Crystals of space group P4/mbm that contain oxygen: effective electron mass and lattice parameter a

This brief collects calculated values of effective electron mass and lattice parameter a for 10 crystals of space group P4/mbm that contain oxygen. All calculations were done with PBE in VASP.

| crystal | electron mass (mₑ) | a (Å) |
|---|---|---|
| Sr2ZrPbO6 | 0.3 | 5.8786 |
| HfPbO3 | 0.3 | 5.8178 |
| Sr2ZrSnO6 | 0.4 | 5.7974 |
| Sr2ZrHfO6 | 0.7 | 5.7966 |
| SrHfO3 | 0.5 | 5.7820 |
| Sr2HfSnO6 | 0.4 | 5.7765 |
| SrSnO3 | 0.3 | 5.7446 |
| MgHfO3 | 0.3 | 5.5721 |
| NaTaO3 | 0.4 | 5.5481 |
| LiTaO3 | 0.5 | 5.4264 |

The lattice parameter a is largest for Sr2ZrPbO6 and smallest for LiTaO3, with values of 5.8786 Å and 5.4264 Å. There is no clear connection between the effective electron mass and the lattice parameter a of these crystals. The 6 crystals that contain strontium have a mean lattice parameter a of 5.7959 Å, while the others have a mean of 5.5911 Å.